Using VASP with r2SCAN, I calculated the distance to the site's neighbours and change in volume per atom of 18 point defects in crystals that contain arsenic, and these are the values.

| crystal | crystal structure | defect | mean distance to neighbours (Å) | change in volume (%) |
|---|---|---|---|---|
| Na5Cd2As3 | I4/mmm | 10% Ba | 3.3896 | 7.933 |
| In6SbAs5 | Pm | Se-doped, cell of 24 atoms | 2.7699 | 1.573 |
| Ga2InSb2As | I-4m2 | Cd-doped, cell of 30 atoms | 2.7522 | −0.379 |
| GaIn2Sb2As | P3m1 | Sn-doped, cell of 24 atoms | 2.7303 | −0.255 |
| RbZn4As3 | P4/mmm | Sn-doped, cell of 32 atoms | 2.7150 | 1.017 |
| GaInAs2 | R3m | Sn-doped, cell of 28 atoms | 2.6301 | 1.061 |
| TaNb3AsP3 | C2 | 8.33% Se | 2.6290 | 0.649 |
| GaIn4As5 | R3m | Cd-doped, cell of 30 atoms | 2.6242 | −0.285 |
| AlAs | zinc blende | Sn-doped, cell of 54 atoms | 2.6180 | 0.714 |
| Ta2Nb4AsP5 | Imm2 | 12.5% Zr | 2.5943 | 1.353 |
| Al2In3As5 | Imm2 | Mg-doped, cell of 30 atoms | 2.5737 | −0.531 |
| Ga3In2As5 | Cm | 25% Ge | 2.5218 | −0.557 |
| SrCu2As2 | P-3m1 | 25% S | 2.4549 | −2.331 |
| GaB2As3 | P3m1 | Si-doped, cell of 24 atoms | 2.3668 | 4.093 |
| ZnGeAs2 | I-42d | 12.5% Cu | 2.3646 | −0.789 |
| BaRh2As2 | I4/mmm | P-doped, cell of 25 atoms | 2.3183 | −0.758 |
| Al2In2AsN3 | Pm | 16.7% O | 1.8026 | 1.435 |
| B4AsN3 | P3m1 | 16.7% C | 1.5939 | 11.296 |

There is no clear pattern connecting the distance to the site's neighbours with the change in volume per atom in these data. The change in volume per atom ranges from −2.331 % for SrCu2As2 with 25% S to 11.296 % for B4AsN3 with 16.7% C.